For this table we took 8 crystals of four elements and ran r2SCAN calculations in VASP 6.6.1 to get their band gap and density.

| crystal | band gap (eV) | density (g/cm³) |
|---|---|---|
| La2LuAlO6 (R3) | 4.58 | 6.9 |
| TaNb2CoRu8 (Cm) | 0.00 | 12.0 |
| CdSnAsP (Cc) | 0.34 | 5.2 |
| AlInTl2Se4 (I-42m) | 1.05 | 6.5 |
| Be4CdSe2S3 (R3m) | 2.54 | 3.8 |
| Al2GaInS6 (P-6m2) | 0.71 | 3.5 |
| Al6Sb2P3N (P3m1) | 0.00 | 3.3 |
| TaNbSb2O10 (Pm) | 1.94 | 5.9 |

For density, the range ran from 3.3 g/cm³ for Al6Sb2P3N up to 12.0 g/cm³ for TaNb2CoRu8. Put side by side, band gap and density showed no clear relation for these crystals.

The calculations said nothing about whether all of these crystals can be made. A few of them exist only on paper.